We report here the bulk modulus, elastic constant C44 and density of 7 crystals that contain oxygen, each calculated with SevenNet-0 in SevenNet.

<table>
<tr><th>crystal</th><th>bulk modulus (GPa)</th><th>C44 (GPa)</th><th>density (g/cm³)</th></tr>
<tr><td>Sr3BPO3 (P6_3/mmc)</td><td>49</td><td>28.1</td><td>3.74</td></tr>
<tr><td>FeSnBi2O6 (R3)</td><td>83</td><td>30.0</td><td>8.18</td></tr>
<tr><td>KAsO2 (R-3m)</td><td>91</td><td>33.0</td><td>4.20</td></tr>
<tr><td>MgCd2NiO4 (P3m1)</td><td>93</td><td>21.9</td><td>5.30</td></tr>
<tr><td>CaAl2SnO6 (R-3)</td><td>114</td><td>33.6</td><td>4.03</td></tr>
<tr><td>GaIn2BiO6 (R3)</td><td>129</td><td>46.8</td><td>7.54</td></tr>
<tr><td>SiSn3O8 (R-3)</td><td>216</td><td>85.7</td><td>6.76</td></tr>
</table>

Crystals with a higher bulk modulus tend to have a higher elastic constant C44 as well. For MgCd2NiO4 and FeSnBi2O6, the trend does not hold: the bulk modulus is 93 GPa for MgCd2NiO4 and 83 GPa for FeSnBi2O6, whereas the elastic constant C44 is 21.9 GPa and 30.0 GPa, respectively, so the elastic constant C44 of MgCd2NiO4 is lower. The bulk modulus ranges from 49 GPa for Sr3BPO3 to 216 GPa for SiSn3O8. Whether each of these crystals can actually be made is not established by such calculations. Some are known only on paper.